## Calculated surface energy and density of states near the Fermi level of films that contain carbon

The table below gives the surface energy and density of states near the Fermi level of 21 films that contain carbon. All values come from PBE calculations carried out in GPAW.

```
crystal            crystal structure    film  surface energy (J/m²)  DOS within 0.2 eV of the Fermi level (states/eV per atom)
Nb2AlC(11-20)               P6_3/mmc   7.8 Å                  2.613                                                       0.64
WMoC(11-20)                      R3m   4.5 Å                  3.188                                                       0.98
Re2C(10-10)                 P6_3/mmc   9.9 Å                  3.600                                                       0.50
Ta2C(10-10)                CdI2 type  13.5 Å                  3.633                                                       0.66
TiMoC(100)                     I-4m2   6.4 Å                  2.114                                                       0.80
Si3GeSn2C4(11-20)               P3m1   5.2 Å                  1.115                                                       0.28
HfNbC2(11-20)                   R-3m   9.7 Å                  3.318                                                       0.38
Zr2BC(10-10)                    R-3m   4.8 Å                  2.507                                                       0.70
HfC(110)                   rock salt   9.9 Å                  3.590                                                       0.30
Zr2HfCN2(010)                   Imm2   6.9 Å                  1.483                                                       0.25
TiC(110)                   rock salt  15.3 Å                  3.607                                                       0.32
TiTaAlC(11-20)                P6_3mc   4.6 Å                  2.614                                                       0.63
Ti3Ta2NbC6(100)                 C2/m   9.3 Å                  3.539                                                       0.44
Hf2TiC3(10-10)                 P-3m1   5.6 Å                  3.734                                                       0.53
Ti5C2N3(100)                    C2/m  13.1 Å                  3.830                                                       0.46
SiC(001)                   rock salt   4.1 Å                  1.370                                                       0.54
LaC2(001)                     I4/mmm  13.1 Å                  0.785                                                       0.35
Ti3CN2(001)                     Immm   4.5 Å                  2.747                                                       0.33
Ti6CN5(100)                     C2/m   9.0 Å                  2.560                                                       0.42
MoSi2C3(010)                    Imm2   9.7 Å                  1.535                                                       0.36
Zr2TiC3(001)                    Immm   4.9 Å                  3.256                                                       0.45
```

Ti5C2N3(100) shows the highest surface energy in the table (3.830 J/m²), while LaC2(001) shows the lowest (0.785 J/m²). We find no clear connection between the surface energy and the density of states near the Fermi level of these crystals. The surface energy hardly separates Ta2C(10-10) from HfC(110) (3.633 J/m² against 3.590 J/m²), but the density of states near the Fermi level does: 0.66 states/eV per atom for Ta2C(10-10), 0.30 states/eV per atom for HfC(110). For the 3 crystals that contain silicon, the surface energy averages 1.340 J/m². The remaining crystals average 2.929 J/m².